We calculate the band gaps of 7 crystals that contain oxygen with AM05 in Elk and collect the values in the table below. We take the crystal structures from an earlier relaxation with r2SCAN. The formula alone fixes the mean atomic mass, so it is not a calculated result.

| crystal | band gap (eV) | mean atomic mass (u) |
|---|---|---|
| LaTeO (Cmce) | 0.00 | 94.2 |
| LaSeO (Cmce) | 0.58 | 78.0 |
| LaSO (Cmce) | 1.44 | 62.3 |
| Rb2O (antifluorite) | 1.56 | 62.3 |
| CaCdO2 (P4/mmm) | 0.42 | 46.1 |
| LaAlO3 (cubic perovskite) | 3.47 | 42.8 |
| CaO (rock salt) | 3.60 | 28.0 |

CaO has the largest band gap in the table, 3.60 eV, and LaTeO the smallest, 0.00 eV. A higher mean atomic mass tends to go with a smaller band gap. LaSO and CaCdO2 go against this tendency: LaSO has the higher mean atomic mass (62.3 u against 46.1 u), yet its band gap is larger (1.44 eV against 0.42 eV). The series LaSO 1.44 eV, LaSeO 0.58 eV, LaTeO 0.00 eV replaces one element by the next heavier member of its group, and the band gap decreases each time.